## Table of effective hole masses for crystals of space group P4/mmm

The following table summarises effective hole masses for 9 crystals of space group P4/mmm. The values were computed in CP2K 2026.2 at the PBE level. Relaxation of the structures had been carried out beforehand with r2SCAN. The mean atomic mass is not a result of the calculations but follows from the formula.

\begin{tabular}{lrr}
\hline
crystal & hole mass (mₑ) & mean atomic mass (u) \\
\hline
Sr2ScNbO6 & 1.5 & 40.91 \\
BaHf2SnO6 & 0.5 & 70.90 \\
SrTi2PbO6 & 0.5 & 48.65 \\
ZrTiPb2O6 & 0.4 & 64.95 \\
HfTiPb2O6 & 0.4 & 73.68 \\
La2ScAlO6 & 0.8 & 44.58 \\
Ba4Sn5PbO15 & 1.8 & 63.60 \\
Ca2TiSnO6 & 1.2 & 34.27 \\
ZrHf2Pb3O9 & 1.7 & 80.92 \\
\hline
\end{tabular}

The effective hole mass and the mean atomic mass do not appear to be related in any clear way here. The 4 crystals that contain titanium have a mean effective hole mass of 0.6 mₑ, the others one of 1.3 mₑ.